Table of films with (10-10) faces with work function, density of states near the Fermi level and maximum atomic spin moment

This table covers 10 films with (10-10) faces. For each crystal it gives the work function, density of states near the Fermi level and maximum atomic spin moment. The values come from calculations with PBE in Quantum ESPRESSO 7.5.

| crystal | crystal structure | film | work function (eV) | DOS within 0.2 eV of the Fermi level (states/eV per atom) | max. spin moment of an atom (μB) |
|---|---|---|---|---|---|
| MnZnTe2(10-10) | P-3m1 | 10.7 Å | 4.811 | 0.4 | 4.255 |
| MnBi(10-10) | NiAs type | 11.2 Å | 4.275 | 0.5 | 3.709 |
| FeBC(10-10) | P6_3mc | 9.4 Å | 4.188 | 0.5 | 2.582 |
| Fe2Si(10-10) | P-3m1 | 6.8 Å | 4.605 | 0.8 | 2.414 |
| Co2Pd(10-10) | CdI2 type | 9.1 Å | 4.657 | 1.0 | 2.011 |
| CoRu(10-10) | P-3m1 | 4.6 Å | 4.822 | 1.4 | 1.851 |
| AlCo(10-10) | R-3m | 4.7 Å | 4.301 | 0.7 | 1.495 |
| NiPd(10-10) | R-3m | 5.4 Å | 4.780 | 1.7 | 0.968 |
| Ni(10-10) | – | 9 Å, Ni at the surface | 4.949 | 1.9 | 0.763 |
| Ti9Ta2(10-10) | – | 14 Å, Ta at the surface | 3.889 | 1.2 | 0.091 |

The density of states near the Fermi level and the maximum atomic spin moment tend to move in opposite directions. There may be exceptions. An exception is Co2Pd(10-10). Its density of states near the Fermi level of 1.0 states/eV per atom is higher than the 0.7 states/eV per atom of AlCo(10-10). Its maximum atomic spin moment of 2.011 μB is larger than the 1.495 μB of AlCo(10-10). Ni(10-10) has the highest density of states near the Fermi level, with 1.9 states/eV per atom. MnZnTe2(10-10) has the lowest, with 0.4 states/eV per atom.